Table of maximum gap near the Fermi level and distance to the site's neighbours for fluorine-doped crystals

The table lists the maximum gap near the Fermi level and distance to the site's neighbours of 7 fluorine-doped crystals, calculated with PBEsol in VASP.

```
crystal    crystal structure                                                            defect  max. gap near the Fermi level (eV)  mean distance to neighbours (Å)
SnO2                  rutile  F-doped, +2% biaxial strain in the (001) plane, cell of 24 atoms                                 0.4                            2.237
ScAlIn2O6              P-6m2                                         F-doped, cell of 30 atoms                                 2.0                            1.907
CeO2                fluorite                                         F-doped, cell of 24 atoms                                 2.0                            2.409
Ba2HfTiO6               P4mm                                         F-doped, cell of 30 atoms                                 2.6                            2.173
ScAl2GaO6               Imm2                                         F-doped, cell of 40 atoms                                 2.6                            2.106
YIO                        –                                  F-doped, sheet, cell of 24 atoms                                 3.4                            2.334
Li3ClO                 Pm-3m                                         F-doped, cell of 40 atoms                                 4.5                            2.050
```

The largest maximum gap near the Fermi level belongs to F-doped Li3ClO (4.5 eV), the smallest maximum gap near the Fermi level to F-doped SnO2 (0.4 eV). The maximum gap near the Fermi level does not follow the distance to the site's neighbours in any evident way in this table.